The minimum optical phonon frequency, mean nearest-neighbour distance, lattice parameter c and maximum zone-centre phonon frequency without LO shift in this table belong to 14 crystals of space group I-4m2 that contain arsenic and result from calculations with LDA in SIESTA 5.4.2.

| crystal | min. optical phonon at Γ (cm⁻¹) | mean nearest-neighbour distance (Å) | c (Å) | max. phonon at Γ, no LO shift (cm⁻¹) |
|---|---|---|---|---|
| AlIn2SbAs2 | 40.09 | 2.59 | 18.08 | 332.8 |
| In3SbAs2 | 41.59 | 2.67 | 18.49 | 212.3 |
| In3As2P | 50.74 | 2.59 | 17.94 | 306.1 |
| In3AsP2 | 54.78 | 2.56 | 17.75 | 324.2 |
| Al2CuAsTe2 | 54.81 | 2.49 | 17.64 | 373.1 |
| AlGa2SbAs2 | 58.48 | 2.49 | 17.29 | 362.7 |
| Al2CuAsSe2 | 61.53 | 2.40 | 16.70 | 406.9 |
| AlGa2As2N | 72.02 | 2.24 | 15.72 | 470.0 |
| AlGa2As3 | 72.85 | 2.44 | 16.88 | 381.4 |
| Al2CuAsS2 | 74.54 | 2.30 | 15.94 | 458.3 |
| AlGa2As2P | 80.13 | 2.40 | 16.71 | 395.1 |
| Al3As2P | 91.08 | 2.41 | 16.71 | 433.5 |
| Al3AsP2 | 102.30 | 2.38 | 16.54 | 445.2 |
| Al3AsN2 | 131.64 | 2.01 | 13.86 | 629.3 |

In3SbAs2 has the largest lattice parameter c in the table, 18.49 Å, and Al3AsN2 has the smallest, 13.86 Å. As the mean nearest-neighbour distance rises, the lattice parameter c tends to rise too. Averaged over the 4 crystals that contain indium, the lattice parameter c comes to 18.06 Å. The other crystals give a mean of 16.40 Å. Only one element changes in Al2CuAsS2 15.94 Å, Al2CuAsSe2 16.70 Å, Al2CuAsTe2 17.64 Å, moving down its group, and each step raises the lattice parameter c. These calculations do not tell us whether all of these crystals can be made. Some of them exist only on paper.